# Films that contain iodine and their minimum direct gap, surface energy and electron affinity

This table presents the minimum direct gap, surface energy and electron affinity of 8 films that contain iodine. The values were computed with LDA using VASP.

| crystal | crystal structure | film | minimum direct gap (eV) | surface energy (J/m²) | electron affinity (eV) |
|---|---|---|---|---|---|
| ZnCdSb3I(010) | Cc | 10.0 Å | 0.313 | 0.643 | 4.6 |
| InCuPI(11-20) | R3m | 10.3 Å | 0.855 | 0.526 | 4.3 |
| Cs2ICl(10-10) | R-3m | 10.1 Å | 3.093 | 0.297 | 1.9 |
| CsICl2(11-20) | R-3m | 12.0 Å | 2.293 | 0.143 | 3.8 |
| InAgAsI(11-20) | R3m | 6.5 Å | 0.944 | 0.398 | 4.6 |
| Hg2AsI(11-20) | R3m | 4.5 Å | 1.971 | 0.159 | 3.9 |
| Cs2TiIBrCl4(100) | I4mm | 7.4 Å | 1.526 | 0.153 | 4.9 |
| Li3ICl2(100) | I4/mmm | 3.9 Å | 3.300 | 0.217 | 2.2 |

- Of all the entries, Li3ICl2(100) shows the largest minimum direct gap (3.300 eV) and ZnCdSb3I(010) the smallest (0.313 eV).
- As a rule, those crystals whose electron affinity is larger have a minimum direct gap that is smaller.
- Not every crystal fits. Cs2TiIBrCl4(100) has a larger electron affinity than InCuPI(11-20) (4.9 eV against 4.3 eV), but a larger minimum direct gap (1.526 eV against 0.855 eV).
- The 4 crystals that contain chlorine have a mean minimum direct gap of 2.553 eV, compared with 1.021 eV for the others.